What this table holds is the Debye temperature and minimum optical phonon frequency of 15 crystals that contain magnesium. None of it is measured: every value comes from PBE calculations run in SIESTA.

| crystal | structure | elastic Debye temperature (K) | min. optical phonon at Γ (cm⁻¹) |
|---|---|---|---|
| Mg4As2BrCl | P2/m | 292.87 | −62.7 |
| MgZnCd2Te4 | Cm | 172.02 | 27.9 |
| MgTe | wurtzite | 185.21 | 34.3 |
| Mg3TeSeS | Imm2 | 250.38 | 51.4 |
| MgCdNF | P3m1 | 290.16 | 73.1 |
| K2MgO2 | Immm | 315.40 | 80.7 |
| MgZnNF | P3m1 | 396.92 | 112.4 |
| Mg3Cu2O5 | I4/mmm | 669.34 | 114.1 |
| LiMgPtSn | F-43m | 290.33 | 115.4 |
| Li2MgSn | P4/mmm | 308.38 | 138.0 |
| MgHfO3 | R32 | 463.74 | 139.0 |
| Li2MgSb | P4/mmm | 371.49 | 144.0 |
| MgGeN2 | R3m | 569.70 | 149.0 |
| Mg3P2 | P-3m1 | 435.65 | 167.2 |
| MgCuSn | half-Heusler | 315.37 | 170.8 |

- If you run down the column, Mg3Cu2O5 has the highest Debye temperature at 669.34 K, and MgZnCd2Te4 has the lowest at 172.02 K.
- Looking across the table, a higher Debye temperature tends to come with a higher minimum optical phonon frequency.
- Compare Mg3Cu2O5 with MgCuSn. The Debye temperature is higher for Mg3Cu2O5 (669.34 K against 315.37 K), but the minimum optical phonon frequency of Mg3Cu2O5 is lower (114.1 cm⁻¹ against 170.8 cm⁻¹).
- The Debye temperature of Mg4As2BrCl is 292.87 K and that of LiMgPtSn is 290.33 K, about the same. Their minimum optical phonon frequencies, though, come out quite different: −62.7 cm⁻¹ and 115.4 cm⁻¹.
- The 3 crystals that contain tellurium have a mean Debye temperature of 202.54 K, while the others average 393.28 K.

The way these tables are set up, imaginary phonon frequencies appear as negative values, so a single negative entry is enough to say the structure isn't stable in this form.